Band gaps across crystals that contain selenium

We calculate the band gaps of 10 crystals that contain selenium with HSE03 in the unnamed code and collect the values in the table below. The structures come from a prior relaxation with r2SCAN. The mean atomic mass is not a result of the calculations but follows from the formula.

| crystal | structure | mean atomic mass (u) | band gap (eV) |
|---|---|---|---|
| MgCd2Se3 | Cmc2_1 | 81 | 2.00 |
| Sn2Pb2Te3Se | Pmmm | 139 | 0.00 |
| CaMg3Se4 | Cm | 54 | 3.31 |
| NaAsSe2 | R-3m | 64 | 1.15 |
| MgSe | wurtzite | 52 | 3.45 |
| CaMgSe2 | C2/m | 56 | 2.81 |
| CaSe | P6_3/mmc | 60 | 3.24 |
| LiAsSe2 | R-3m | 60 | 1.24 |
| GaInSe2 | I4/mcm | 86 | 0.00 |
| Ca3MgSe4 | Imm2 | 58 | 2.73 |

Of the crystals, 5 contain magnesium. Their mean band gap is 2.86 eV, compared with 1.13 eV for the rest. A higher mean atomic mass tends to go with a smaller band gap. CaSe breaks the pattern relative to Ca3MgSe4. Its mean atomic mass is higher (60 u against 58 u), and still its band gap is larger (3.24 eV against 2.73 eV).